Table of density and mean nearest-neighbour distance for crystals of space group P31m

Here we collect 9 crystals of space group P31m and list their density and mean nearest-neighbour distance. All values were calculated with MACE-MPA-0, using MACE.

```
crystal	density (g/cm³)	mean nearest-neighbour distance (Å)
Al2GaB3N6	3.94	1.65
AlGa2B3P3N3	3.83	1.80
Zn2CdO3	5.83	2.03
ZnBe5Cd3Hg3S12	4.84	2.28
Al2Ga3InAs6	4.66	2.50
Fe3Co3NiPd2	9.10	2.51
Zr5Mn5Si6	5.83	2.53
TiOsSb	10.92	2.60
YSc3Ga3In2As9	5.77	2.72
```

You will see that density and mean nearest-neighbour distance tend to rise together: where the density is higher, the mean nearest-neighbour distance is mostly larger as well. A counterexample is Fe3Co3NiPd2, which has a higher density than YSc3Ga3In2As9 (9.10 g/cm³ against 5.77 g/cm³) and still a mean nearest-neighbour distance that is smaller (2.51 Å against 2.72 Å).

If we sort the table by density, TiOsSb comes out on top with 10.92 g/cm³ and AlGa2B3P3N3 at the bottom with 3.83 g/cm³. Take Zn2CdO3 and YSc3Ga3In2As9. Their densities are close, 5.83 g/cm³ and 5.77 g/cm³, while their mean nearest-neighbour distances are clearly apart, 2.03 Å and 2.72 Å. Averaged over the 3 crystals that contain aluminium, the density is 4.14 g/cm³, compared with 7.05 g/cm³ for the remaining ones.